Calculated substitution energy and distance to the site's neighbours for point defects in crystals that contain nitrogen

Each row gives substitution energy and distance to the site's neighbours for one of 15 point defects in crystals that contain nitrogen. The numbers were calculated with PET-MAD-S 1.6, using UPET.

```
crystal	crystal structure	defect	substitution energy (eV)	mean distance to neighbours (Å)
TaMoCN	R3m	Ge-doped, cell of 28 atoms	2.44	2.50
WN	WC type	La-doped, cell of 36 atoms	-0.61	2.44
Hf4TiC2N3	R3m	Bi-doped, cell of 30 atoms	7.69	2.44
Hf2Ti4C3N3	Cm	P-doped, cell of 24 atoms	1.15	2.32
Hf2TiN3	I4/mmm	Zr-doped, cell of 30 atoms	-0.03	2.26
ZrHf3N4	P4/mmm	Mo-doped, cell of 32 atoms	3.23	2.26
NbN	NiAs type	H-doped, cell of 36 atoms	2.17	2.19
HfTi3N4	R-3m	Sn-doped, cell of 32 atoms	6.21	2.19
ZrTiN2	R-3m	V-doped, cell of 28 atoms	1.67	2.16
Ti2Nb2CN3	I4/mmm	Ta-doped, cell of 32 atoms	-0.05	2.16
TiMo7N8	P3m1	C-doped, cell of 32 atoms	0.98	2.15
AlN	wurtzite	In-doped, cell of 36 atoms	3.56	2.10
Ti2N	I4_1/amd	H-doped, cell of 30 atoms	4.19	2.09
GaAlN2	P3m1	Sc-doped, cell of 32 atoms	-0.03	2.05
Ga2PN	P3m1	C-doped, cell of 36 atoms	1.38	1.97
```

The table shows no clear link between distance to the site's neighbours and substitution energy. Of all entries, Bi-doped Hf4TiC2N3 has the highest substitution energy, 7.69 eV. La-doped WN has the lowest one, -0.61 eV. No charged defects are considered. Each energy is for atoms exchanged with the pure elements.